**Films with (010) faces, surface energy and band gap from calculation**

For 13 films with (010) faces, surface energy and band gap were computed at the r2SCAN level using GPAW 26.7.0 and are summarized in the table.

| crystal | crystal structure | film | surface energy (J/m²) | band gap (eV) |
|---|---|---|---|---|
| TaNbP2(010) | Pmm2 | 8.3 Å | 2.8 | 0.0 |
| CoNiGe2(010) | Pmc2_1 | 5.9 Å | 2.1 | 0.0 |
| TaNbAs4(010) | Cm | 5.1 Å | 1.7 | 0.0 |
| B3SbAs2(010) | Imm2 | 5.2 Å | 1.6 | 0.0 |
| HfTi2CN2(010) | Imm2 | 8.7 Å | 1.6 | 0.0 |
| PtSi(010) | Pnma | 7.2 Å | 1.6 | 0.0 |
| ZrTiSi4(010) | P-1 | 5.0 Å | 1.6 | 0.0 |
| ZrHfO4(010) | Pc | 15.7 Å | 1.5 | 4.2 |
| Y2Si2O7(010) | P2_1/c | 16.2 Å | 1.2 | 4.8 |
| PdSn(010) | Pnma | 7.9 Å | 1.1 | 0.0 |
| Al2InSb3(010) | Imm2 | 13.5 Å | 0.6 | 0.9 |
| Al2Se3(010) | Cc | 10.0 Å | 0.5 | 2.3 |
| Ge2TeSe(010) | Cm | 8.1 Å | 0.3 | 1.0 |

The surface energy of TaNbP2(010), 2.8 J/m², is the maximum of the set. The minimum, 0.3 J/m², belongs to Ge2TeSe(010). A higher surface energy is mostly accompanied by a smaller band gap. Compared with Al2InSb3(010), ZrHfO4(010) has a higher surface energy (1.5 J/m² against 0.6 J/m²), while its band gap is larger (4.2 eV against 0.9 eV).